**Calculated formation energy, mean nearest-neighbour distance and density of crystals of space group C2/m that contain selenium**

For 12 crystals of space group C2/m that contain selenium I computed the formation energy, mean nearest-neighbour distance and density with PBEsol. The calculations were carried out in GPAW, and the table summarizes the results. Unlike the other columns, the mean atomic mass is not a result of the calculations but is fixed by the formula. I note that such calculations cannot tell whether each of these crystals can actually be made, and some exist only as hypothetical structures.

| crystal | mean atomic mass (u) | formation energy (eV/atom) | mean nearest-neighbour distance (Å) | density (g/cm³) |
|---|---|---|---|---|
| Pb8TeSe7 | 146.12 | -0.505 | 3.049 | 8.403 |
| SnPb3Te2Se2 | 144.18 | -0.414 | 3.061 | 7.964 |
| WSnTeSe3 | 111.18 | -0.228 | 2.594 | 6.788 |
| Sn6Te3Se2S | 107.09 | -0.355 | 2.970 | 6.359 |
| Sn6Te2Se3S | 103.04 | -0.371 | 2.954 | 6.268 |
| Cd8TeSe7 | 98.73 | -0.435 | 2.789 | 7.198 |
| Ge3SnTe2Se2 | 93.72 | -0.193 | 2.841 | 6.293 |
| Sn4TeSeS2 | 93.19 | -0.396 | 2.905 | 5.972 |
| Cs2SiSe4 | 87.11 | -0.878 | 2.656 | 4.170 |
| Ge3Sn2Se5 | 85.02 | -0.316 | 2.794 | 6.048 |
| Ge5Se3S2 | 66.42 | -0.264 | 2.701 | 5.396 |
| Sr2PtSeO6 | 54.53 | -1.612 | 1.983 | 6.117 |

At 3.061 Å, the mean nearest-neighbour distance of SnPb3Te2Se2 is the largest in the table. The smallest mean nearest-neighbour distance, 1.983 Å, belongs to Sr2PtSeO6. I observe a general tendency for the mean nearest-neighbour distance to be larger in crystals whose mean atomic mass is higher, with some exceptions. An exception is WSnTeSe3: its mean atomic mass of 111.18 u is higher than that of Sn4TeSeS2 (93.19 u), but its mean nearest-neighbour distance is smaller, 2.594 Å compared with 2.905 Å.